### Density of states near the Fermi level, change in volume per atom and distance to the site's neighbours across point defects in crystals that contain selenium

I ran 13 point defects in crystals that contain selenium through VASP at the PBE+D3(BJ) level. The table gives their density of states near the Fermi level, change in volume per atom and distance to the site's neighbours.

| crystal | crystal structure | defect | DOS within 0.4 eV of the Fermi level (states/eV per atom) | change in volume (%) | mean distance to neighbours (Å) |
|---|---|---|---|---|---|
| HfPtTeSe3 | P3m1 | Ti-doped, cell of 24 atoms | 0.30 | -2.11 | 2.6189 |
| TaSe2 | CdI2 type | 12.5% P, −2.25% biaxial strain in the (0001) plane | 0.44 | -1.92 | 2.4589 |
| NbMoSe2S2 | P-6m2 | 12.5% Cl | 0.33 | -1.40 | 2.4572 |
| Hf4Te5Se3 | P3m1 | 11.1% P | 0.24 | -1.26 | 2.5217 |
| ZrGeSeS3 | P3m1 | 8.33% P | 0.24 | -1.03 | 2.5452 |
| HfTaW2Se8 | P-6m2 | 4.17% P | 0.34 | -0.90 | 2.5216 |
| ZrPtTeSe3 | P3m1 | Sb-doped, cell of 24 atoms | 0.37 | -0.55 | 2.6449 |
| TaWSe3S | Pm | 8.33% As | 0.39 | -0.53 | 2.6319 |
| TaWMo2Se8 | P3m1 | Sb-doped, cell of 36 atoms | 0.22 | 0.22 | 2.9164 |
| TiPtTe2Se2 | Pm | Bi-doped, cell of 24 atoms | 0.33 | 0.23 | 2.9621 |
| TiSeS | P3m1 | Br-doped, cell of 36 atoms | 0.31 | 1.08 | 2.6261 |
| TaWSe2S2 | P3m1 | Y-doped, cell of 36 atoms | 0.30 | 2.05 | 2.7186 |
| Sn2TeSeS2 | P3m1 | 25% Bi, −0.75% biaxial strain in the (0001) plane | 0.31 | 2.11 | 3.0012 |

I see no clear link between density of states near the Fermi level and distance to the site's neighbours in this table. For density of states near the Fermi level, TaSe2 with 12.5% P is at the top with 0.44 states/eV per atom. Sb-doped TaWMo2Se8 is at the bottom with 0.22 states/eV per atom.